This table records the ionisation energy and minimum direct gap calculated for 7 films with (0001) faces. VASP 6.6.1 was used with r2SCAN+D3(BJ) throughout. The calculations used structures previously relaxed with PBEsol.

| crystal | crystal structure | film | ionisation energy (eV) | minimum direct gap (eV) |
|---|---|---|---|---|
| Si3N4(0001) | P6_3/m | 7.3 Å | 6.0 | 2.3 |
| YbMg2Sb2(0001) | P-3m1 | 7.4 Å | 4.0 | 2.2 |
| SiO2(0001) | P3_221 | 9.1 Å | 8.7 | 4.4 |
| GeO2(0001) | P3_221 | 5.7 Å | 8.5 | 2.4 |
| Al2O3(0001) | – | 9 Å, Al at the surface | 7.0 | 5.7 |
| Al3GaO6(0001) | – | 9 Å, Ga at the surface | 6.7 | 4.6 |
| Li2MgPb(0001) | P6_3/mmc | 4.3 Å | 2.8 | 0.6 |

Of the crystals in the table, SiO2(0001) had the highest ionisation energy, at 8.7 eV, and Li2MgPb(0001) the lowest, at 2.8 eV. In most cases, a higher ionisation energy went with a larger minimum direct gap.

The tendency did not hold for SiO2(0001) and Al2O3(0001). SiO2(0001) had an ionisation energy of 8.7 eV and a minimum direct gap of 4.4 eV, while Al2O3(0001) had 7.0 eV and 5.7 eV, so the higher ionisation energy came with the smaller minimum direct gap. A mean ionisation energy of 7.7 eV was found for the 4 crystals that contain oxygen, compared with 4.3 eV for the remaining ones.